Results for crystals that contain phosphorus: bulk modulus, density and minimum optical phonon frequency

Calculated values of bulk modulus, density and minimum optical phonon frequency are reported here for 14 crystals that contain phosphorus. All calculations used PBEsol as implemented in the unnamed plane-wave code.

| crystal | bulk modulus (GPa) | density (g/cm³) | min. optical phonon at Γ (cm⁻¹) |
|---|---|---|---|
| Ga2AsP (Pmn2_1) | 77 | 4.8 | 71 |
| Nb3P2C (R32) | 215 | 6.9 | 160 |
| In3As2P (Imm2) | 59 | 5.3 | 51 |
| ZnSnSbP (I2_12_12_1) | 58 | 5.3 | 56 |
| Al3Sb5As4P4 (P1) | 22 | 4.7 | 41 |
| Al2Ga4Sb3P3 (Pm) | 64 | 4.5 | 43 |
| BaCd2P2 (P-3m1) | 58 | 5.7 | 68 |
| Sc2PC2 (I4/mmm) | 154 | 3.9 | -246 |
| CuBiPCl (Pmn2_1) | 46 | 6.4 | 38 |
| Ca6As3P (R-3m) | 40 | 2.7 | 37 |
| YAg2P2 (I4/mmm) | 106 | 6.8 | 55 |
| NaCdP (P6_3mc) | 33 | 3.7 | 32 |
| Cs4CdAsP (R3m) | 13 | 4.0 | 28 |
| Ga2InAsP2 (Imm2) | 73 | 4.8 | 65 |

Where the minimum optical phonon frequency is higher, the density is usually higher too. Compared with CuBiPCl, Ga2AsP has a higher minimum optical phonon frequency (71 cm⁻¹ against 38 cm⁻¹) but a lower density (4.8 g/cm³ against 6.4 g/cm³), contrary to the tendency. Negative entries in the phonon frequency table denote imaginary frequencies. Where one appears, the structure is not stable in the form given.